The table lists 15 point defects in crystals that contain antimony. For each, it gives the maximum shift of a host atom and outward shift of the neighbours. All values were calculated with PBE+D3(BJ) in VASP 6.6.1.

| crystal | crystal structure | defect | max. shift of a host atom (Å) | mean outward shift of neighbours (Å) |
|---|---|---|---|---|
| SnBi2Sb2Te7 | P-3m1 | Sn-on-Bi antisite, cell of 36 atoms | 0.053 | -0.018 |
| Sb2Te2Se | Cm | Te-on-Se antisite (6-fold site), cell of 30 atoms | 0.122 | 0.086 |
| ScSb3Te6 | R3m | Te vacancy (site 4 of 6), cell of 29 atoms | 0.222 | -0.211 |
| BiSb3Te5S | Cm | Te vacancy (site 2 of 5), cell of 29 atoms | 0.202 | -0.157 |
| Bi3SbTe6 | R3m | Bi-on-Te antisite (site 4 of 6), cell of 30 atoms | 0.074 | -0.067 |
| BiSbTe3 | R-3m | Te-on-Sb antisite, cell of 30 atoms | 0.107 | 0.026 |
| NaSbTeSe | Pmn2_1 | Na vacancy, cell of 31 atoms | 0.086 | 0.006 |
| Sb4Te3Se3 | P-1 | Sb vacancy (next to 2 Se and 4 Te), cell of 29 atoms | 0.300 | -0.058 |
| Sb4Te5Se | Pm | Se-on-Sb antisite (site 2 of 4), cell of 30 atoms | 0.390 | 0.052 |
| Cd2AuSbTe5 | P3m1 | Te-on-Sb antisite, cell of 36 atoms | 0.201 | 0.049 |
| Sb2Te3 | R-3m | Sb-on-Te antisite (6-fold site), cell of 35 atoms | 0.073 | -0.071 |
| BiSbTe2Se | R3m | Bi vacancy, +2.4% biaxial strain in the (0001) plane, cell of 34 atoms | 0.135 | 0.063 |
| Sb6Te8Se | Cm | Sb vacancy (site 4 of 6), cell of 29 atoms | 0.206 | -0.081 |
| SbPO4 | P2_1/m | O vacancy (site 3 of 3), cell of 23 atoms | 0.534 | -0.304 |
| BiSb3Te6 | Cm | Bi-on-Te antisite (site 2 of 6), cell of 30 atoms | 0.078 | -0.040 |

- The top value of the outward shift of the neighbours belongs to the Te-on-Se antisite in Sb2Te2Se: 0.086 Å. The bottom value belongs to the O vacancy in SbPO4: -0.304 Å.
- In this set, the maximum shift of a host atom does not follow the outward shift of the neighbours in any clear way.
- Group the crystals by whether they contain selenium. The 6 that do average 0.011 Å in outward shift of the neighbours. The others average -0.088 Å.